**Crystals that contain magnesium: band gaps**

The values in this table are band gaps for 19 crystals that contain magnesium, calculated in the unnamed plane-wave code at the HSE06 level. The mean atomic mass is listed for reference. It is fixed by the formula rather than computed.

| crystal | structure | mean atomic mass (u) | band gap (eV) |
|---|---|---|---|
| MgAl2O4 | spinel | 20.32 | 7.2 |
| MgO | NiAs type | 20.15 | 6.2 |
| MgO2H2 | P-3m1 | 11.66 | 6.2 |
| MgBr2 | CdI2 type | 61.37 | 5.5 |
| MgO | zinc blende | 20.15 | 5.3 |
| MgO | P6_3mc | 20.15 | 5.2 |
| MgS | zinc blende | 28.18 | 4.5 |
| MgO | CsCl type | 20.15 | 4.2 |
| MgS | rock salt | 28.18 | 3.8 |
| MgC2 | rutile | 16.11 | 3.8 |
| Mg2NCl | R-3m | 24.52 | 3.7 |
| MgSe | F-43m | 51.64 | 3.6 |
| MgSe | zinc blende | 51.64 | 3.6 |
| MgSe | P6_3mc | 51.64 | 3.6 |
| MgTe | zinc blende | 75.95 | 3.3 |
| MgHgSe2 | P-4m2 | 95.71 | 1.5 |
| MgTe | Fm-3m | 75.95 | 1.1 |
| MgTe | rock salt | 75.95 | 1.1 |
| Mg2Si | antifluorite | 25.56 | 0.6 |

The largest band gap in the table belongs to MgAl2O4 (7.2 eV), and the smallest to Mg2Si (0.6 eV). On the whole, the mean atomic mass goes down as the band gap goes up: where the band gap is larger, the mean atomic mass is usually lower. MgBr2 and Mg2NCl are a case where the trend breaks. Although MgBr2 has the larger band gap, at 5.5 eV versus 3.7 eV, its mean atomic mass is higher, at 61.37 u versus 24.52 u. If you take only the 6 crystals that contain oxygen, their mean band gap is 5.7 eV. For the others it is 3.1 eV.